Work function and maximum atomic spin moment of films that contain manganese

This section reports calculated values of the work function and maximum atomic spin moment for 10 films that contain manganese. All calculations were carried out in VASP 6.6.1 at the r2SCAN level. Structural relaxation had been performed separately, with PBE, before the values reported here were computed.

| crystal | crystal structure | film | work function (eV) | max. spin moment of an atom (μB) |
|---|---|---|---|---|
| Mg2MnAu(0001) | – | 8 Å, Mn at the surface | 3.671 | 4.3 |
| Mn3Sn(0001) | P6_3/mmc | 6.5 Å | 4.216 | 3.8 |
| MnGe(001) | P2_13 | 9.5 Å | 4.355 | 3.6 |
| MnFeNi2(100) | I-4m2 | 5.3 Å | 4.402 | 4.0 |
| MnNiAs(110) | half-Heusler | 10.0 Å | 4.545 | 4.1 |
| MnNi(110) | CsCl type | 10.3 Å | 4.551 | 4.0 |
| MnGa(110) | P4/mmm | 7.7 Å | 4.562 | 3.7 |
| Mn3Cr2Al5Ge5(100) | – | 10 Å, Cr at the surface | 4.615 | 3.3 |
| MnFe2Co(110) | P4mm | 8.0 Å | 4.637 | 3.7 |
| MnPtSb(110) | half-Heusler | 6.6 Å | 4.640 | 4.2 |

Comparing the columns for maximum atomic spin moment and work function reveals no consistent trend. The maximum atomic spin moment ranges from 3.3 μB for Mn3Cr2Al5Ge5(100) to 4.3 μB for Mg2MnAu(0001).